The table lists the maximum atomic spin moment and mean nearest-neighbour distance of 12 crystals that contain manganese, calculated with PW91 in SIESTA.

\begin{tabular}{lrrr}
\hline
crystal & structure & max. spin moment of an atom (μB) & mean nearest-neighbour distance (Å) \\
\hline
MnFeRh2 & P4/mmm & 3.8 & 2.606 \\
MnZn & CsCl type & 3.0 & 2.588 \\
LiMnPO4 & R-3 & 4.6 & 1.680 \\
MnF2 & rutile & 4.7 & 2.104 \\
MnCoNi5Pd & Pmm2 & 3.4 & 2.525 \\
Mn2P & P-62m & 2.9 & 2.335 \\
Sr2MnFeO6 & P4/mmm & 3.1 & 2.086 \\
MnFePt2 & Pmmm & 3.8 & 2.694 \\
MnNi3 & Cu3Au type & 3.2 & 2.521 \\
MnNiCl4 & Cmmm & 4.4 & 2.417 \\
MnCoCu5Pd & Pmm2 & 3.6 & 2.569 \\
MnO2 & rutile & 2.7 & 1.892 \\
\hline
\end{tabular}

No clear relation between mean nearest-neighbour distance and maximum atomic spin moment appears in this table. MnF2 (mean nearest-neighbour distance 2.104 Å) and Sr2MnFeO6 (mean nearest-neighbour distance 2.086 Å) are nearly equal in mean nearest-neighbour distance but not in maximum atomic spin moment, which is 4.7 μB for MnF2 and 3.1 μB for Sr2MnFeO6. Extremes of maximum atomic spin moment: maximum 4.7 μB (MnF2), minimum 2.7 μB (MnO2).